Ionisation energy, electron affinity and energy above the bulk of sheets that contain selenium

The table below gives ionisation energy, electron affinity and energy above the bulk for 10 sheets that contain selenium, calculated with PBE+D3(BJ) using the unnamed plane-wave code.

| crystal | form | ionisation energy (eV) | electron affinity (eV) | energy above the bulk (J/m²) |
|---|---|---|---|---|
| Ga3SeS2 | single layer | 6.04 | 3.83 | 0.30 |
| MgSbSe3 | 3 layers | 5.89 | 4.95 | 0.37 |
| Hf4Se3S5 | single layer | 5.87 | 5.15 | 0.41 |
| Hf2Se3S | 2 layers | 5.57 | 5.08 | 0.44 |
| InSe | 3 layers | 5.51 | 4.68 | 0.30 |
| ZrHf2Se6 | single layer | 5.48 | 5.03 | 0.43 |
| Hf3TiSe8 | single layer | 5.29 | 5.22 | 0.45 |
| GaSe | 4 layers | 5.21 | 4.05 | 0.31 |
| As2Se3 | 2 layers | 5.18 | 4.40 | 0.53 |
| Sb2Se3 | 3 layers | 4.97 | 4.20 | 0.55 |

- Across the table, a higher energy above the bulk tends to go with a lower ionisation energy.
- Hf2Se3S and GaSe go against this tendency. Hf2Se3S has the higher energy above the bulk of the two (0.44 J/m² against 0.31 J/m²), yet its ionisation energy (5.57 eV) is higher than that of GaSe (5.21 eV).
- Ga3SeS2 has the highest ionisation energy in the table, at 6.04 eV. The lowest ionisation energy belongs to Sb2Se3, at 4.97 eV.